We ran SCAN calculations in VASP for 9 crystals that contain oxygen, and the table gives their effective electron mass and band gap. Structural relaxation was done beforehand, with PBE. Mean atomic masses are listed for reference. They follow from the formula alone.

| crystal | structure | mean atomic mass (u) | electron mass (mₑ) | band gap (eV) |
|---|---|---|---|---|
| SiO2 | Pna2_1 | 20 | 0.5 | 6.164 |
| SiO2 | C222_1 | 20 | 0.5 | 5.991 |
| Ca2ZrHfO6 | R3m | 45 | 0.5 | 4.214 |
| RbSrLaTeO6 | F-43m | 54 | 0.5 | 3.494 |
| BaHf2SnO6 | P4/mmm | 71 | 0.8 | 3.454 |
| Li2CdSiO4 | C222_1 | 27 | 0.5 | 3.294 |
| Hf3SnO8 | Pmm2 | 65 | 0.5 | 3.088 |
| LaHf2AgO6 | P4/mmm | 70 | 0.5 | 1.990 |
| LiTa2AgO6 | Cmmm | 57 | 0.4 | 1.908 |

SiO2 (Pna2_1) tops the table in band gap with 6.164 eV, while LiTa2AgO6 comes last with 1.908 eV. The band gap and the mean atomic mass tend to move in opposite directions: a larger band gap usually comes with a lower mean atomic mass. BaHf2SnO6 and LiTa2AgO6 go against this. The band gap is 3.454 eV for BaHf2SnO6 and 1.908 eV for LiTa2AgO6, while the mean atomic mass is 71 u for BaHf2SnO6 and 57 u for LiTa2AgO6, so BaHf2SnO6 has the higher mean atomic mass despite its larger band gap. Likewise, RbSrLaTeO6 has a larger band gap than Li2CdSiO4 (3.494 eV and 3.294 eV), but the mean atomic mass of RbSrLaTeO6 is higher, at 54 u for RbSrLaTeO6 against 27 u for Li2CdSiO4. The 3 crystals that contain silicon have a mean band gap of 5.150 eV. The others average 3.025 eV.